The table lists effective electron mass, density and minimum direct gap for 7 crystals of space group P-4m2, calculated with PBEsol in GPAW.

```
crystal  electron mass (mₑ)  density (g/cm³)  minimum direct gap (eV)
HfSi3C4               0.377            5.526                      0.8
ScAlAs2               0.461            3.633                      1.2
MgZnO2                0.258            4.263                      1.9
B2SbP                 0.305            5.025                      0.7
AlBN2                 0.431            3.379                      2.9
ZnCdSe2               0.070            5.565                      0.7
Al2PN                 0.329            2.770                      1.7
```

The density and the minimum direct gap tend to move in opposite directions: a higher density usually comes with a smaller minimum direct gap. Compare HfSi3C4 with B2SbP. With 5.526 g/cm³, HfSi3C4 has a higher density than B2SbP (5.025 g/cm³), and still its minimum direct gap of 0.8 eV is larger than that of B2SbP, which is 0.7 eV. A mean density of 3.261 g/cm³ holds for the 3 crystals that contain aluminium, compared with 5.095 g/cm³ for the others.